**Calculated entropy at 298 K, bulk modulus, Grüneisen parameter and Poisson's ratio of crystals of space group Pm-3m**

Listed here are 11 crystals of space group Pm-3m with their entropy at 298 K, bulk modulus, Grüneisen parameter and Poisson's ratio. The values were calculated with PBEsol, using VASP 6.6.1.

\begin{tabular}{lrrrr}
\hline
crystal & entropy at 298 K (J/(K·mol of atoms)) & bulk modulus (GPa) & Grüneisen parameter at 300 K & Poisson's ratio \\
\hline
La4As3P & 37.4 & 73.06 & 1.484 & 0.255 \\
Y4Sb3P & 37.2 & 69.71 & 1.715 & 0.250 \\
Ba4TeSe3 & 47.3 & 37.55 & 1.520 & 0.262 \\
La4Sb3P & 41.6 & 61.58 & 1.734 & 0.268 \\
K8Te3Se & 47.3 & 14.98 & 1.305 & 0.288 \\
Ti4CN3 & 13.7 & 294.69 & 1.771 & 0.201 \\
Ti3AlC & 21.6 & 162.71 & 1.243 & 0.227 \\
Ti3InN4 & 19.6 & 258.58 & 2.163 & 0.268 \\
La4P3Te & 36.3 & 75.35 & 1.603 & 0.261 \\
ScZr3N4 & 17.3 & 258.44 & 1.725 & 0.235 \\
RbK3F4 & 35.6 & 32.34 & 1.668 & 0.277 \\
\hline
\end{tabular}

Crystals with a higher bulk modulus tend to have a lower entropy at 298 K, although the relation is not strict. One exception is La4As3P: its bulk modulus of 73.06 GPa is higher than the 32.34 GPa of RbK3F4, but its entropy at 298 K, 37.4 J/(K·mol of atoms), is higher than that of RbK3F4, 35.6 J/(K·mol of atoms). Crystals that contain nitrogen, 3 in number, show a mean bulk modulus of 270.57 GPa, compared with 65.91 GPa for the rest.